Each row gives one of 8 crystals with the fcc structure, with the density and volume per atom calculated with CHGNet 0.3.0 in the chgnet package.

```
crystal  density (g/cm³)  volume per atom (Å³)
W                 18.483                  16.5
Au                18.020                  18.1
Hf                13.239                  22.4
Pd                11.442                  15.4
Ag                 9.959                  18.0
Cr                 7.197                  12.0
Ti                 4.559                  17.4
Sr                 2.653                  54.8
```

At 54.8 Å³, the volume per atom of Sr is the largest in the table. That of Cr, at 12.0 Å³, is the smallest. The density does not follow the volume per atom in any clear way here. A crystal's density is its mean atomic mass over its volume per atom. In units of u and Å³, a factor of 1.6605 converts the quotient to g/cm³. With almost equal volume per atom, 18.1 Å³ for Au and 18.0 Å³ for Ag, the two differ clearly in density: 18.020 g/cm³ against 9.959 g/cm³.